## Calculated surface energy and mean nearest-neighbour distance for films with (010) faces that contain sulfur

Listed here are 14 films with (010) faces that contain sulfur, each with its surface energy and mean nearest-neighbour distance as calculated in UPET at the PET-OMAD-S level.

| crystal | crystal structure | film | surface energy (J/m²) | mean nearest-neighbour distance (Å) |
|---|---|---|---|---|
| TiMo2S4(010) | C2/m | 4.7 Å | 1.151 | 2.3415 |
| PdSeS(010) | P2_1/c | 8.6 Å | 0.616 | 2.2550 |
| AlGa2InS6(010) | Cm | 7.4 Å | 0.515 | 2.2648 |
| ZrHfS4(010) | P2_1/m | 3.8 Å | 0.472 | 2.4022 |
| Ge3Sn3Te3SeS2(010) | Cm | 6.2 Å | 0.464 | 2.5925 |
| Na2S(010) | Pnma | 8.6 Å | 0.446 | 2.6873 |
| MgCd2S3(010) | Imm2 | 12.2 Å | 0.436 | 2.4527 |
| BiSbTe2S(010) | Cm | 6.3 Å | 0.413 | 2.7304 |
| Zn4SeS3(010) | Cm | 7.7 Å | 0.410 | 2.2818 |
| Zn6Se5S(010) | Cm | 18.1 Å | 0.392 | 2.3735 |
| CaCdS2O8(010) | Amm2 | 3.5 Å | 0.356 | 1.6289 |
| PbSnS2(010) | Amm2 | 8.1 Å | 0.346 | 2.6202 |
| Mg2Zn2Te3S(010) | Cm | 8.5 Å | 0.282 | 2.4805 |
| GaInS3(010) | Cm | 7.6 Å | 0.227 | 2.3075 |

Of all the crystals in the table, BiSbTe2S(010) has the largest mean nearest-neighbour distance at 2.7304 Å, while CaCdS2O8(010) has the smallest at 1.6289 Å. The mean nearest-neighbour distance does not follow the surface energy in any recognisable pattern across this set.